The table below lists the electron affinity, minimum direct gap, ionisation energy and surface energy of 7 films with (100) faces, all calculated with HSE06 in VASP.

```
crystal         crystal structure    film  electron affinity (eV)  minimum direct gap (eV)  ionisation energy (eV)  surface energy (J/m²)
Ba2MgAs2(100)              Cmc2_1   9.1 Å                    2.47                    1.043                    3.52                   0.77
AgSbS(100)                   Pnma  18.5 Å                    4.19                    1.266                    5.14                   0.20
Ag2SnSeS2(100)             Cmc2_1  18.3 Å                    4.31                    1.572                    5.89                   0.12
BaAgSeF(100)               P4/nmm   8.6 Å                    2.18                    2.062                    4.24                   0.55
Zn3Hg2Se5(100)               Imm2   8.2 Å                    4.08                    2.073                    6.15                   0.24
ZnAlNO(100)                Pca2_1  13.7 Å                    3.17                    3.083                    6.19                   1.64
Ta2ZnO6(100)             P4_2/mnm   7.1 Å                    3.74                    4.893                    8.56                   0.97
```

On the whole, the ionisation energy is higher where the minimum direct gap is larger. BaAgSeF(100) and AgSbS(100) show that the rule can fail. The minimum direct gap is larger for BaAgSeF(100) (2.062 eV) than for AgSbS(100) (1.266 eV), whereas the ionisation energy is lower for BaAgSeF(100) (4.24 eV) than for AgSbS(100) (5.14 eV).